## Films with (10-10) faces: surface energy and mean nearest-neighbour distance

For 9 films with (10-10) faces, the surface energy and mean nearest-neighbour distance were calculated with PET-OMat-S using UPET, and the results are collected below.

```
crystal         crystal structure    film  surface energy (J/m²)  mean nearest-neighbour distance (Å)
ZnNiSn2(10-10)              P-3m1   3.6 Å                    0.7                               2.5640
RhPb(10-10)                P6/mmm   6.5 Å                    1.0                               2.7381
InNi(10-10)                P6/mmm   7.5 Å                    1.0                               2.5959
TaW6(10-10)                   R-3   3.4 Å                    3.3                               2.5550
In3Ag2(10-10)               P-3m1  12.4 Å                    0.5                               2.8687
HfTa2C3(10-10)              P-3m1   5.5 Å                    3.4                               2.0397
AuSn(10-10)             NiAs type  15.0 Å                    0.5                               2.8215
ScAlN2(10-10)                R-3m   4.4 Å                    2.5                               1.9316
ZrOs2(10-10)             P6_3/mmc   9.0 Å                    2.5                               2.6622
```

A higher surface energy tends to come with a smaller mean nearest-neighbour distance in this table. ZrOs2(10-10) and ZnNiSn2(10-10) go against this: ZrOs2(10-10) has a surface energy of 2.5 J/m² and ZnNiSn2(10-10) one of 0.7 J/m², but the mean nearest-neighbour distance is 2.6622 Å for ZrOs2(10-10) and 2.5640 Å for ZnNiSn2(10-10), so that of ZrOs2(10-10) is larger.